This table lists the distance to the site's neighbours and change in volume per atom of 11 point defects in crystals that contain selenium. We calculate all values with rev-vdW-DF2 in Quantum ESPRESSO.

| crystal | crystal structure | defect | mean distance to neighbours (Å) | change in volume (%) |
|---|---|---|---|---|
| Sb4Te5Se | C2/m | 25% Si | 2.880 | -4.924 |
| SnSeS | P3m1 | Mo-doped, cell of 24 atoms | 2.452 | -1.966 |
| HfTaSe4 | P-3m1 | As-doped, cell of 24 atoms | 2.647 | -1.031 |
| W2TeSe3 | P3m1 | 16.7% Cl | 2.614 | -0.845 |
| Se5S | P1 | 6.67% Sb | 2.682 | -0.413 |
| Ti3MoTe4Se4 | P3m1 | 6.25% Bi | 3.033 | -0.193 |
| MoTeSe | P-6m2 | Nb-doped, cell of 24 atoms | 2.598 | 0.337 |
| WMoSe4 | P-3m1 | Nb-doped, cell of 36 atoms | 2.578 | 0.366 |
| Ge4TeSe2S | Pm | 25% Sb | 2.785 | 0.502 |
| TaMoTeSe3 | P3m1 | 16.7% Sb | 2.963 | 0.858 |
| WMoSe2S2 | P3m1 | Sc-doped, cell of 24 atoms | 2.551 | 1.909 |

- The change in volume per atom ranges from -4.924 % for Sb4Te5Se with 25% Si to 1.909 % for Sc-doped WMoSe2S2.
- Knowing the distance to the site's neighbours of a crystal here tells little about its change in volume per atom.
- The mean change in volume per atom is 0.655 % among the 5 crystals that contain molybdenum and -1.446 % among the others.